Here are the calculated longitudinal speed of sound, transverse speed of sound, mean nearest-neighbour distance and static permittivity for 12 crystals that contain lanthanum, obtained with PBEsol in VASP.

```
crystal                    longitudinal speed of sound (km/s)  transverse speed of sound (km/s)  mean nearest-neighbour distance (Å)  static relative permittivity
LaAlO3 (cubic perovskite)                                7.74                              4.61                                 2.04                         34.69
LaMg2TaO6 (R-3)                                          6.60                              3.62                                 2.04                         36.79
LaTaSi2O8 (I-4m2)                                        7.01                              3.50                                 1.74                         14.88
LaNbGe2O8 (I-4m2)                                        6.84                              3.38                                 1.84                         19.52
LaPO4 (I4_1/amd)                                         6.05                              2.81                                 1.70                         10.35
RbLaS2 (R-3m)                                            4.21                              2.39                                 3.00                         12.58
La2YCu3O6 (C2/m)                                         5.35                              2.32                                 1.94                         12.10
La2BrCl5 (Pm)                                            3.78                              2.10                                 2.93                          9.30
KLaTe2 (R-3m)                                            3.15                              1.80                                 3.28                         12.97
LaBr3 (P6_3/m)                                           3.21                              1.78                                 3.06                          9.62
CsLaTe2 (R-3m)                                           2.95                              1.66                                 3.36                         12.85
LaScBr4Cl2 (Pm)                                          2.49                              1.46                                 2.78                          9.62
```

Of the crystals in the table, LaAlO3 has the highest transverse speed of sound, 4.61 km/s, and LaScBr4Cl2 the lowest transverse speed of sound, 1.46 km/s. There is a tendency for the longitudinal speed of sound to be higher in crystals whose transverse speed of sound is higher.

Not every pair follows the tendency. LaMg2TaO6 has a higher transverse speed of sound than LaTaSi2O8 (3.62 km/s against 3.50 km/s), yet its longitudinal speed of sound of 6.60 km/s is lower than the 7.01 km/s of LaTaSi2O8. For the 6 crystals that contain oxygen, the transverse speed of sound averages 3.37 km/s. The remaining crystals average 1.86 km/s. The calculations do not establish that all of these crystals can be made. A few of them exist only on paper.